### Band gaps of crystals that contain silver

We calculated the band gaps of 9 crystals that contain silver. The method was LDA. The program was GPAW 26.7.0. The results are collected in the table below. The structures used here were not relaxed with the same method. They were relaxed beforehand with HSE06. The mean atomic mass was not computed by the program. It is simply worked out from the formula.

| crystal | structure | mean atomic mass (u) | band gap (eV) |
|---|---|---|---|
| AgSbS | Pnma | 87.2 | 0.0 |
| Ag4WMoO8 | F-43m | 59.9 | 1.6 |
| Ag2HgSiTeSe3 | Cm | 101.1 | 0.0 |
| ZnAg2SiS4 | I-4 | 54.7 | 1.4 |
| AlAgHg2S4 | I-42m | 83.0 | 0.4 |
| AgBF4 | Cmcm | 32.4 | 2.8 |
| Zn4AlGaAg2Se8 | Amm2 | 75.4 | 0.7 |
| Y2CuAgO4 | P-6m2 | 51.7 | 2.2 |
| AlGaAg2O4 | P-6m2 | 47.1 | 1.0 |

There is a tendency in the table. Crystals with a higher mean atomic mass generally show a smaller band gap. It holds for most crystals, but not necessarily for all. The trend has exceptions, and Ag4WMoO8 and AlGaAg2O4 are one example. Ag4WMoO8 has a higher mean atomic mass than AlGaAg2O4 (59.9 u versus 47.1 u). Still, the band gap of Ag4WMoO8 is larger (1.6 eV versus 1.0 eV).